## A survey of defect formation energy and gap between filled and empty levels in oxygen interstitials

Here we compare 11 oxygen interstitials in terms of their defect formation energy and gap between filled and empty levels. The values were computed with PBEsol, using Quantum ESPRESSO.

```json
[
  {"crystal": "LaAlO3", "crystal structure": "Imma", "defect": "O interstitial, cell of 41 atoms", "defect formation energy (eV)": 2.51, "gap between filled and empty levels (eV)": 4.030},
  {"crystal": "In3AsPN", "crystal structure": "Imm2", "defect": "O interstitial, cell of 31 atoms", "defect formation energy (eV)": -1.16, "gap between filled and empty levels (eV)": 0.000},
  {"crystal": "LiH2BrO", "crystal structure": "Cmcm", "defect": "O interstitial, cell of 41 atoms", "defect formation energy (eV)": 0.62, "gap between filled and empty levels (eV)": 2.801},
  {"crystal": "Y2O3", "crystal structure": "P-3m1", "defect": "O interstitial, cell of 31 atoms", "defect formation energy (eV)": 0.42, "gap between filled and empty levels (eV)": 3.922},
  {"crystal": "Si", "crystal structure": "R-3m", "defect": "O interstitial, −2% biaxial strain in the (111) plane, cell of 33 atoms", "defect formation energy (eV)": -2.61, "gap between filled and empty levels (eV)": 0.413},
  {"crystal": "ZrHf3O8", "crystal structure": "I-42m", "defect": "O interstitial, cell of 25 atoms", "defect formation energy (eV)": 2.02, "gap between filled and empty levels (eV)": 4.120},
  {"crystal": "LaYO3", "crystal structure": "P3m1", "defect": "O interstitial, cell of 31 atoms", "defect formation energy (eV)": 0.41, "gap between filled and empty levels (eV)": 3.755},
  {"crystal": "Ga2InAs2N", "crystal structure": "P3m1", "defect": "O interstitial, cell of 25 atoms", "defect formation energy (eV)": -0.68, "gap between filled and empty levels (eV)": 0.000},
  {"crystal": "CdSe", "crystal structure": "wurtzite", "defect": "O interstitial, cell of 37 atoms", "defect formation energy (eV)": 0.11, "gap between filled and empty levels (eV)": 0.439},
  {"crystal": "MgZn5O6", "crystal structure": "P3m1", "defect": "O interstitial, cell of 37 atoms", "defect formation energy (eV)": 1.58, "gap between filled and empty levels (eV)": 0.771},
  {"crystal": "TiSi3O8", "crystal structure": "C2/m", "defect": "O interstitial, cell of 37 atoms", "defect formation energy (eV)": 3.13, "gap between filled and empty levels (eV)": 2.078}
]
```

On the whole, the defect formation energy is higher in crystals whose gap between filled and empty levels is larger, although not in every case. Compare the O interstitial in Y2O3 with the O interstitial in TiSi3O8. Although the O interstitial in Y2O3 has the larger gap between filled and empty levels (3.922 eV versus 2.078 eV), its defect formation energy of 0.42 eV is lower than that of the O interstitial in TiSi3O8, which is 3.13 eV. In this set, no crystal exceeds the O interstitial in TiSi3O8 in defect formation energy (3.13 eV), and none falls below the O interstitial in Si (-2.61 eV). We treat the defects as neutral, and take the pure elements as the source and sink of the exchanged atoms.